# Calculated distance to the site's neighbours and change in volume per atom of point defects in crystals that contain fluorine

The table lists the distance to the site's neighbours and change in volume per atom of 8 point defects in crystals that contain fluorine, calculated with PBE in Quantum ESPRESSO.

| crystal | crystal structure | defect | mean distance to neighbours (Å) | change in volume (%) |
|---|---|---|---|---|
| LaTeF | P4/nmm | As-doped, cell of 24 atoms | 3.454 | -1.33 |
| SrAgSeF | P4/nmm | 25% As | 2.674 | 0.50 |
| KSrCO3F | Amm2 | Y-doped, +2% biaxial strain in the (11-20) plane, cell of 28 atoms | 2.434 | -1.27 |
| Na2CaOF2 | P4/mmm | Cd-doped, cell of 24 atoms | 2.377 | 1.32 |
| Na2LiF3 | P-3m1 | Mn-doped, cell of 24 atoms | 2.266 | 5.67 |
| Ag2F | CdI2 type | 25% Na | 2.165 | 4.09 |
| CsAgF3 | I4/mcm | 8.33% O | 2.036 | 0.70 |
| LiAsF6 | R-3 | Ru-doped, cell of 32 atoms | 1.880 | 2.53 |

On the whole, the distance to the site's neighbours and the change in volume per atom move in opposite directions: where the distance to the site's neighbours is larger, the change in volume per atom is mostly smaller. Compare Mn-doped Na2LiF3 with CsAgF3 with 8.33% O: the distance to the site's neighbours is larger for Mn-doped Na2LiF3 (2.266 Å) than for CsAgF3 with 8.33% O (2.036 Å), while the change in volume per atom of Mn-doped Na2LiF3 (5.67 %) is larger than that of CsAgF3 with 8.33% O (0.70 %). This is an exception to the tendency. The distance to the site's neighbours ranges from 1.880 Å for Ru-doped LiAsF6 to 3.454 Å for As-doped LaTeF.